## Computed density and volume per atom of selected crystals that contain lanthanum

Calculations with SCAN in GPAW 26.7.0 supplied the density and volume per atom shown below for 8 crystals that contain lanthanum.

```
crystal         structure  density (g/cm³)  volume per atom (Å³)
LaMg3               Fm-3m              3.3                  26.3
LaCl3               Fm-3m              4.5                  22.4
LaScO3               P3m1              5.6                  13.9
LaS             rock salt              5.6                  25.5
LaNbO4              P-4m2              6.5                  12.6
LaAlO3   cubic perovskite              6.5                  10.9
La2O3               P-3m1              6.6                  16.4
LaSnPb2            P4/mmm              9.6                  29.0
```

The values give no sign of a systematic link between the density and the volume per atom. For any crystal, density follows from dividing the mean atomic mass by the volume per atom. When these are given in u and Å³ respectively, a factor of 1.6605 converts the result to g/cm³.